# Maximum zone-centre phonon frequency without LO shift and band gap across a set of crystals of space group Fm-3m that contain iodine

The following table summarises calculated maximum zone-centre phonon frequency without LO shift and band gap for 10 crystals of space group Fm-3m that contain iodine, obtained with PBEsol in VASP.

<table>
<tr><th>crystal</th><th>max. phonon at Γ, no LO shift (cm⁻¹)</th><th>band gap (eV)</th></tr>
<tr><td>Sr2AgIO6</td><td>617.88</td><td>0.000</td></tr>
<tr><td>Na2PdI6</td><td>213.96</td><td>0.000</td></tr>
<tr><td>Cs2GeI6</td><td>161.88</td><td>0.000</td></tr>
<tr><td>K2SnI6</td><td>162.18</td><td>0.000</td></tr>
<tr><td>Cs2VPbI6</td><td>178.55</td><td>0.511</td></tr>
<tr><td>Cs2ZrI6</td><td>179.93</td><td>1.654</td></tr>
<tr><td>Na2LuAgI6</td><td>147.38</td><td>1.925</td></tr>
<tr><td>Cs2HfI6</td><td>151.25</td><td>2.009</td></tr>
<tr><td>Rb2LuAgI6</td><td>142.40</td><td>2.017</td></tr>
<tr><td>RbNa2BiI6</td><td>127.99</td><td>2.458</td></tr>
</table>

At 617.88 cm⁻¹, the maximum zone-centre phonon frequency without LO shift of Sr2AgIO6 is highest among these crystals, and at 127.99 cm⁻¹, that of RbNa2BiI6 is lowest. On the whole, the band gap runs against the maximum zone-centre phonon frequency without LO shift, with crystals of higher maximum zone-centre phonon frequency without LO shift mostly showing a smaller band gap. A counterexample is provided by Cs2ZrI6, whose maximum zone-centre phonon frequency without LO shift of 179.93 cm⁻¹ is higher than the 161.88 cm⁻¹ of Cs2GeI6, while its band gap of 1.654 eV is larger than that of Cs2GeI6, which is 0.000 eV.